For 10 crystals of three elements, we calculated the density, Drude plasma energy and formation energy with r2SCAN, using the unnamed code, and gathered the results in the table.

\begin{tabular}{lrrrr}
\hline
crystal & structure & density (g/cm³) & Drude plasma energy (eV) & formation energy (eV/atom) \\
\hline
Ba3InO & Pm-3m & 5.4 & 3.205 & -1.40 \\
TiVC & P4/nmm & 5.3 & 4.233 & -0.68 \\
AlCuPd2 & I4/mmm & 9.3 & 7.140 & -0.65 \\
Ti3MoSi2 & P-3m1 & 5.5 & 3.444 & -0.60 \\
Ti3MoGe2 & P-3m1 & 6.9 & 3.440 & -0.54 \\
Ti3Al2Mo & P-3m1 & 5.1 & 1.553 & -0.43 \\
AlCuRu2 & Heusler & 9.4 & 6.711 & -0.10 \\
Ti3Cu2Mo & P-3m1 & 6.9 & 3.748 & -0.09 \\
VSiC2 & R3m & 3.9 & 3.293 & -0.04 \\
MoSiC2 & R3m & 5.3 & 2.990 & 0.22 \\
\hline
\end{tabular}

AlCuPd2 has the highest Drude plasma energy in the table, at 7.140 eV, and Ti3Al2Mo the lowest, at 1.553 eV. Here density and Drude plasma energy go hand in hand. Where the density is higher, the Drude plasma energy is usually higher too. Ti3MoGe2 and TiVC go against this trend. Ti3MoGe2 has the higher density (6.9 g/cm³ against 5.3 g/cm³), yet its Drude plasma energy is lower, at 3.440 eV against 4.233 eV. On average, the Drude plasma energy is 5.866 eV for the 3 crystals that contain copper and 3.165 eV for the others.